For 9 films with (10-10) faces we calculated the mean nearest-neighbour distance, maximum atomic spin moment and surface energy with PBE, running the unnamed code, and the results are summarised below.

| crystal | crystal structure | film | mean nearest-neighbour distance (Å) | max. spin moment of an atom (μB) | surface energy (J/m²) |
|---|---|---|---|---|---|
| TiAgGe(10-10) | P-62m | 11.7 Å | 2.609 | 0.614 | 1.26 |
| TaCo2(10-10) | P6_3/mmc | 8.3 Å | 2.442 | 0.821 | 2.78 |
| Co3Mo(10-10) | P6_3/mmc | 4.4 Å | 2.441 | 1.525 | 2.70 |
| CoRh(10-10) | R-3m | 6.1 Å | 2.503 | 2.020 | 2.22 |
| CoF3(10-10) | R-3c | 7.4 Å | 1.828 | 2.951 | 0.27 |
| CrSb(10-10) | NiAs type | 13.9 Å | 2.724 | 3.032 | 0.91 |
| Mn3Ga2InNi6(10-10) | P-3m1 | 3.6 Å | 2.387 | 3.695 | 1.70 |
| Mn3CdTe4(10-10) | P-3m1 | 7.3 Å | 2.790 | 3.946 | 0.30 |
| MnPtTe2(10-10) | P-3m1 | 3.7 Å | 2.753 | 4.338 | 0.24 |

On the whole, the maximum atomic spin moment is smaller where the surface energy is higher. Not every pair fits. Co3Mo(10-10) has a surface energy of 2.70 J/m² and TiAgGe(10-10) one of 1.26 J/m², yet the maximum atomic spin moment of Co3Mo(10-10) (1.525 μB) is larger than that of TiAgGe(10-10) (0.614 μB).

At the top end, TaCo2(10-10) reaches a surface energy of 2.78 J/m², and at the bottom end MnPtTe2(10-10) has 0.24 J/m². The mean surface energy is 1.99 J/m² for the 4 crystals that contain cobalt and 0.88 J/m² for the others.